### Table: elastic constant C13, basal-plane Drude plasma energy and volume per atom of crystals of space group P4/mmm

Using the unnamed code at the PBEsol level, we calculated the elastic constant C13, basal-plane Drude plasma energy and volume per atom of 12 crystals of space group P4/mmm. The values are listed below.

| crystal | C13 (GPa) | basal-plane Drude plasma energy (eV) | volume per atom (Å³) |
|---|---|---|---|
| ZrTaGe2 | 37.88 | 4.2 | 18.54 |
| Sc2ZnGa | 71.61 | 3.7 | 18.00 |
| HfNbSi2 | 40.62 | 4.2 | 17.51 |
| Pt4SiGe | 171.78 | 5.8 | 15.88 |
| NbMoGe4 | 85.46 | 4.1 | 15.38 |
| TaAl2Rh | 140.78 | 5.7 | 14.97 |
| CuAg2Rh | 138.91 | 6.4 | 14.52 |
| V3Mo | 167.15 | 7.4 | 13.50 |
| NbRu3Si2 | 202.60 | 6.7 | 13.31 |
| Cu2AgIr | 182.69 | 6.3 | 13.26 |
| Al2RhIr | 179.97 | 4.6 | 13.24 |
| TiInN2 | 148.85 | 5.2 | 11.09 |

The volume per atom and the elastic constant C13 broadly move in opposite directions. A crystal with a larger volume per atom will usually have a lower elastic constant C13, though not always. The trend does not hold everywhere. Compare Pt4SiGe and CuAg2Rh, with a volume per atom of 15.88 Å³ and 14.52 Å³ respectively. Although Pt4SiGe has the larger volume per atom, its elastic constant C13 of 171.78 GPa is higher than the 138.91 GPa found for CuAg2Rh.